Below you'll find density of states near the Fermi level, distance to the site's neighbours and change in volume per atom for 7 point defects in crystals that contain scandium. These are calculated values. I used GPAW 26.7.0 with r2SCAN.

| crystal | crystal structure | defect | DOS within 0.4 eV of the Fermi level (states/eV per atom) | mean distance to neighbours (Å) | change in volume (%) |
|---|---|---|---|---|---|
| ScH2 | fluorite | 12.5% O | 0.3 | 2.0523 | 4.8 |
| ScTaC2 | Pmmn | 25% B | 0.3 | 2.3210 | 2.8 |
| ScRu | CsCl type | 25% Zr | 0.6 | 2.7804 | 1.2 |
| ScS | Immm | 25% Zr, −0.75% biaxial strain in the (110) plane | 0.5 | 2.5998 | 0.2 |
| ScTe | P6_3/mmc | 25% Zr | 0.7 | 2.9433 | -0.4 |
| ScAuSi | P-6m2 | 25% Ti | 0.3 | 2.9568 | -2.6 |
| Mg2Sc | P6_3/mmc | 25% Al | 0.9 | 3.0852 | -5.3 |

Distance to the site's neighbours and change in volume per atom tend to go opposite ways. Where the distance to the site's neighbours is larger, the change in volume per atom is usually smaller. ScS with 25% Zr and ScRu with 25% Zr are a counterexample. With 2.7804 Å against 2.5998 Å, ScRu with 25% Zr has the larger distance to the site's neighbours. But its change in volume per atom is larger: 1.2 %, against 0.2 % for ScS with 25% Zr. Of all these crystals, ScH2 with 12.5% O has the largest change in volume per atom and Mg2Sc with 25% Al the smallest. The values are 4.8 % and -5.3 %.